Computed formation energy and density of crystals that contain lead

The values of formation energy and density below were calculated, not measured. They cover 8 crystals that contain lead and were obtained with PBEsol in GPAW.

| crystal | structure | formation energy (eV/atom) | density (g/cm³) |
|---|---|---|---|
| Na2InPb | F-43m | -0.12 | 5.744 |
| NaSiPb | P6_3/mmc | 0.14 | 6.259 |
| SiPbAs2 | I-42d | 0.06 | 6.611 |
| ZnPbB4 | Pmmm | 0.61 | 7.732 |
| GePb2Te3 | P3m1 | -0.25 | 7.843 |
| SrTaPbBiO6 | Amm2 | -2.05 | 7.844 |
| Zr2TiPb3O9 | P3m1 | -2.48 | 8.062 |
| ZrHfPb2O6 | Amm2 | -2.55 | 9.050 |

The highest density belongs to ZrHfPb2O6. The lowest belongs to Na2InPb. As a tendency, a higher density goes with a lower formation energy. The tendency does not hold for ZnPbB4 and Na2InPb. ZnPbB4 has a higher density (7.732 g/cm³ vs. 5.744 g/cm³). Its formation energy is nonetheless higher (0.61 eV/atom vs. -0.12 eV/atom). With a density of 7.732 g/cm³, ZnPbB4 nearly matches SrTaPbBiO6 at 7.844 g/cm³. The formation energy is 0.61 eV/atom for ZnPbB4 but -2.05 eV/atom for SrTaPbBiO6.